For 7 crystals of space group P-4m2, we calculated the c-axis product of resistivity and mean free path and c-axis Drude plasma energy with r2SCAN, using VASP 6.6.1. The results are collected in the table below.

```
crystal  c-axis product of resistivity and mean free path (×10⁻¹⁶ Ω m²)  c-axis Drude plasma energy (eV)
WSiC2                                                              8.69                             5.29
WGeC2                                                             11.29                             5.17
VWC2                                                               9.46                             4.88
MoSiC2                                                             9.05                             4.83
TiWC2                                                             17.27                             3.93
NbSiC2                                                            12.90                             3.88
TaSiC2                                                            15.08                             3.76
```

A larger c-axis product of resistivity and mean free path is mostly accompanied by a lower c-axis Drude plasma energy in this set, though not in every case. Compared with MoSiC2, WGeC2 has a larger c-axis product of resistivity and mean free path (11.29 ×10⁻¹⁶ Ω m² versus 9.05 ×10⁻¹⁶ Ω m²) but a c-axis Drude plasma energy that is higher (5.17 eV versus 4.83 eV), contrary to the general tendency.